# Films that contain tellurium: surface energy and band gap

Calculations with PBEsol, performed in GPAW, yield the surface energy and band gap of the 11 films that contain tellurium listed below.

```
crystal          crystal structure    film  surface energy (J/m²)  band gap (eV)
RuTe2(010)                    Pnnm  16.0 Å                  1.174            0.0
PtTeS(11-20)                  P3m1   9.6 Å                  1.029            0.0
RhTe2(10-10)             CdI2 type   6.8 Å                  0.719            0.0
Ta2NbTe6(010)                 C2/m   5.4 Å                  0.697            0.0
PdPtTe2(11-20)               P-3m1   6.3 Å                  0.584            0.0
CrTe(11-20)              NiAs type   4.0 Å                  0.485            0.0
Zn5HgTe6(010)                   Cm   6.5 Å                  0.347            1.4
CaMgTe2(11-20)                P3m1  11.8 Å                  0.301            2.4
MgTe(10-10)               wurtzite   4.0 Å                  0.301            2.9
SnPbTeSe(11-20)                R3m   4.4 Å                  0.256            1.1
Pb5Te3Se2(010)                C2/m  12.6 Å                  0.229            0.8
```

The highest surface energy in the table belongs to RuTe2(010), with 1.174 J/m², and the lowest to Pb5Te3Se2(010), with 0.229 J/m². Crystals with a larger band gap tend to have a lower surface energy. An exception is CaMgTe2(11-20) compared with Pb5Te3Se2(010). Although CaMgTe2(11-20) has the larger band gap, 2.4 eV against 0.8 eV, its surface energy of 0.301 J/m² is higher than the 0.229 J/m² of Pb5Te3Se2(010).